I've put the Poisson's ratio, density and formation energy of 9 crystals of space group Pm-3m into the table below. The figures come from PBEsol calculations run in VASP. Just to be clear, the mean atomic masses are not computed results but are simply derived from the formulae.

```
crystal   Poisson's ratio  density (g/cm³)  formation energy (eV/atom)  mean atomic mass (u)
Sr3CaTe4             0.25              4.8                      -1.700                   102
Ba3CdO4              0.31              6.4                      -2.140                    74
Ti3InGe              0.31              5.4                       0.132                    66
Li4H3Cl              0.16              1.2                      -0.680                     8
RbK3H4               0.20              1.9                      -0.204                    26
La3ScAs4             0.25              5.9                      -1.400                    95
Zr4P3N               0.28              5.9                      -1.310                    59
Ba4Te3Se             0.26              5.2                      -1.837                   126
Pb4TeSe3             0.27              8.3                      -0.466                   149
```

There is a general tendency for the density to be higher where the Poisson's ratio is higher. There are exceptions, such as Ti3InGe compared with Pb4TeSe3. The Poisson's ratio is higher for Ti3InGe, at 0.31 rather than 0.27, and yet the density is lower, at 5.4 g/cm³ rather than 8.3 g/cm³.